For 16 point defects in crystals that contain germanium we computed the distance to the site's neighbours and change in volume per atom with SevenNet-0 in SevenNet, and the results are collected in the table.

| crystal | crystal structure | defect | mean distance to neighbours (Å) | change in volume (%) |
|---|---|---|---|---|
| SiGe2Sn3N8 | Pm | 11.1% V | 1.8393 | -1.57 |
| Si3GeO8 | C2/m | 6.25% N | 1.8594 | 0.77 |
| GeO2 | P3_121 | Li-doped, cell of 27 atoms | 1.9224 | 2.13 |
| Si2GeN4 | R3m | Al-doped, cell of 28 atoms | 1.9726 | 1.22 |
| GeSn3O8 | C2/m | In-doped, cell of 48 atoms | 2.1576 | 0.53 |
| Si2GeC | Cmm2 | 12.5% As | 2.4192 | -0.03 |
| SiGe | Cm | Al-doped, cell of 36 atoms | 2.4653 | 0.64 |
| Si2Ge3Sn | P3m1 | Ta-doped, cell of 24 atoms | 2.5011 | -1.89 |
| SiGe2 | C2/m | Sn-doped, cell of 24 atoms | 2.5791 | 1.88 |
| PdGe | Pnma | 12.5% Si | 2.6019 | -1.38 |
| Pd2SiGe | Pmn2_1 | 12.5% Ga | 2.6793 | -0.22 |
| Ti3Co3SiGe2 | P-62m | 16.7% Ru | 2.6904 | 1.71 |
| WSiGe | I4mm | Ga-doped, cell of 27 atoms | 2.6974 | 0.06 |
| CoCuGe2 | Pmn2_1 | 25% Pd | 2.7114 | 4.16 |
| SiGeSn | Pmm2 | 25% In | 2.7705 | -0.20 |
| SiGe5Sn2 | R3m | 12.5% Bi | 2.7733 | 1.02 |

The largest distance to the site's neighbours belongs to SiGe5Sn2 with 12.5% Bi (2.7733 Å), the smallest distance to the site's neighbours to SiGe2Sn3N8 with 11.1% V (1.8393 Å). In this table the distance to the site's neighbours and the change in volume per atom show no clear relation to each other. Averaged over the 3 crystals that contain oxygen, the distance to the site's neighbours is 1.9798 Å. For the remaining crystals the average is 2.5154 Å.